Computed density, formation energy and volume per atom for crystals that contain sulfur

In SIESTA, with vdW-DF-cx, the density, formation energy and volume per atom were calculated for 11 crystals that contain sulfur, and the table reports the results. The mean atomic mass is not a calculated result but follows from the formula.

| crystal | density (g/cm³) | formation energy (eV/atom) | mean atomic mass (u) | volume per atom (Å³) |
|---|---|---|---|---|
| ReW3S8 (P-6m2) | 7.86 | -0.879 | 82.85 | 17.50 |
| Zn5SeS4 (R3m) | 4.42 | -0.911 | 53.41 | 20.07 |
| ScInCS (P3m1) | 4.07 | -0.405 | 50.96 | 20.79 |
| Hf3Se2S4 (P3m1) | 6.70 | -1.682 | 91.29 | 22.62 |
| ZnAg2SnS4 (I-4) | 4.81 | -0.503 | 66.01 | 22.79 |
| NbReTe3S (P3m1) | 8.10 | -0.205 | 115.66 | 23.70 |
| HgSnS2 (P4mm) | 6.61 | -0.267 | 95.86 | 24.08 |
| Ge2Pb2Se7S (Cm) | 6.50 | -0.244 | 95.38 | 24.36 |
| MgHgS2 (R3m) | 4.88 | -0.959 | 72.25 | 24.60 |
| Hf4Te3Se3S2 (P3m1) | 7.65 | -1.301 | 116.48 | 25.27 |
| GeBi2Te2S2 (Imm2) | 6.42 | -0.196 | 115.70 | 29.92 |

Of all entries, GeBi2Te2S2 shows the largest volume per atom and ReW3S8 the smallest, with 29.92 Å³ and 17.50 Å³ respectively. Crystals with a higher mean atomic mass mostly have a larger volume per atom as well. The tendency does not hold for NbReTe3S and MgHgS2. Of the two, NbReTe3S has the higher mean atomic mass (115.66 u against 72.25 u), while its volume per atom is smaller: 23.70 Å³ against 24.60 Å³. NbReTe3S and GeBi2Te2S2 have nearly the same mean atomic mass (115.66 u and 115.70 u) but clearly different volumes per atom: 23.70 Å³ and 29.92 Å³.